Below are maximum atomic spin moment, formation energy and volume per atom for 6 crystals of space group R-3m that contain oxygen. The values come from PBE+U calculations run in VASP. The mean atomic mass is not a calculated result. It follows from the formula.

<table>
<tr><th>crystal</th><th>max. spin moment of an atom (μB)</th><th>formation energy (eV/atom)</th><th>volume per atom (Å³)</th><th>mean atomic mass (u)</th></tr>
<tr><td>KNa6VO6</td><td>0.00</td><td>-1.693</td><td>13.71</td><td>23.14</td></tr>
<tr><td>VIn2Ni3O8</td><td>1.78</td><td>-1.756</td><td>11.73</td><td>41.76</td></tr>
<tr><td>CaTa2V2O11</td><td>0.00</td><td>-2.987</td><td>14.87</td><td>42.49</td></tr>
<tr><td>SrTa2V2O11</td><td>0.00</td><td>-3.010</td><td>15.57</td><td>45.46</td></tr>
<tr><td>BaTa2V2O11</td><td>0.00</td><td>-3.035</td><td>16.28</td><td>48.57</td></tr>
<tr><td>Ta4Mn3O12F2</td><td>4.69</td><td>-2.999</td><td>13.41</td><td>53.27</td></tr>
</table>

Crystals with a larger volume per atom mostly have a smaller maximum atomic spin moment. Ta4Mn3O12F2 and VIn2Ni3O8 go against this. Ta4Mn3O12F2 has the larger volume per atom (13.41 Å³ against 11.73 Å³), yet its maximum atomic spin moment is larger: 4.69 μB against 1.78 μB. Only one element changes in the series CaTa2V2O11 14.87 Å³, SrTa2V2O11 15.57 Å³, BaTa2V2O11 16.28 Å³. The volume per atom rises at every step down the group.